For 15 point defects in crystals that contain cadmium, the distance to the site's neighbours and change in volume per atom were calculated with r2SCAN+rVV10, using the unnamed code, and the results are collected in the following table.

```
crystal       crystal structure                      defect  mean distance to neighbours (Å)  change in volume (%)
CdAg2SiS4                Pmn2_1  Zn-doped, cell of 32 atoms                            2.352                  -1.8
CdS                 zinc blende  Ir-doped, cell of 32 atoms                            2.365                  -1.3
CdGeP2                    I-42d  Ni-doped, cell of 32 atoms                            2.194                  -1.3
CdSe                   wurtzite  Fe-doped, cell of 36 atoms                            2.462                  -1.2
Mg3Zn2CdO6                 P31m  Li-doped, cell of 36 atoms                            1.952                  -1.0
CdCu2SnTe2S2               Fmm2                      20% Ga                            2.495                  -0.5
Cd2Sn2Sb3P                   C2  In-doped, cell of 32 atoms                            2.747                  -0.2
CdPbTe2                    R-3m  Bi-doped, cell of 28 atoms                            3.170                   0.0
Zn2CdTe3                   P3m1  Au-doped, cell of 24 atoms                            2.708                   0.1
Cd2SeS                   P4/nmm  As-doped, cell of 32 atoms                            2.776                   0.6
NaCdSb                     Pnma  In-doped, cell of 24 atoms                            2.930                   0.7
InCd2AgS4                 I-42m  Pb-doped, cell of 40 atoms                            2.666                   1.2
GaCd2AgTe4                I-42m  Pb-doped, cell of 32 atoms                            2.976                   2.5
CdCuAgSiTe4                 I-4                    12.5% Pb                            3.058                   2.5
Cd3Hg2S5                    R3m                      20% Bi                            2.894                   7.0
```

If the crystals are compared pairwise, the one with the larger distance to the site's neighbours mostly also has the larger change in volume per atom. An exception to this is found in Bi-doped CdPbTe2 and Pb-doped InCd2AgS4. The distance to the site's neighbours of Bi-doped CdPbTe2 is larger (3.170 Å against 2.666 Å), yet its change in volume per atom is smaller, at 0.0 % compared with 1.2 %. With distance to the site's neighbours values of 2.930 Å and 2.894 Å, In-doped NaCdSb and Cd3Hg2S5 with 20% Bi are nearly matched, but the change in volume per atom of In-doped NaCdSb (0.7 %) differs clearly from that of Cd3Hg2S5 with 20% Bi (7.0 %).